The minimum optical phonon frequency, density and lattice parameter a of crystals with the cubic Laves structure

Calculations with r2SCAN, run in VASP, supply the minimum optical phonon frequency, density and lattice parameter a of the 12 crystals with the cubic Laves structure in the table. We derive the mean atomic mass from the formula rather than from the calculations.

| crystal | min. optical phonon at Γ (cm⁻¹) | density (g/cm³) | a (Å) | mean atomic mass (u) |
|---|---|---|---|---|
| ZrIr2 | -86 | 15.63 | 7.394 | 158.55 |
| CdPd2 | -43 | 10.47 | 7.446 | 108.42 |
| Au2Pb | -25 | 15.34 | 8.045 | 200.38 |
| YIr2 | 56 | 14.62 | 7.548 | 157.78 |
| LaIr2 | 59 | 15.18 | 7.708 | 174.45 |
| CaPd2 | 67 | 7.42 | 7.680 | 84.31 |
| SrPd2 | 81 | 8.19 | 7.868 | 100.15 |
| BaPd2 | 83 | 9.02 | 8.018 | 116.72 |
| SrPt2 | 85 | 13.23 | 7.828 | 159.26 |
| CaRh2 | 94 | 7.71 | 7.512 | 81.97 |
| ScNi2 | 120 | 6.70 | 6.854 | 54.11 |
| ScAl2 | 176 | 3.05 | 7.555 | 32.97 |

At the top of the range in minimum optical phonon frequency stands ScAl2 with 176 cm⁻¹. At the bottom stands ZrIr2 with -86 cm⁻¹. Crystals with a higher minimum optical phonon frequency tend to have a lower density. LaIr2 and CdPd2 run against this trend: LaIr2 has the higher minimum optical phonon frequency (59 cm⁻¹ against -43 cm⁻¹), yet its density is higher, 15.18 g/cm³ against 10.47 g/cm³. The minimum optical phonon frequency climbs step by step as one element descends its group: CaPd2 67 cm⁻¹, SrPd2 81 cm⁻¹, BaPd2 83 cm⁻¹. Negative values in this table denote imaginary phonon frequencies. Where one appears, the structure is not stable in this form.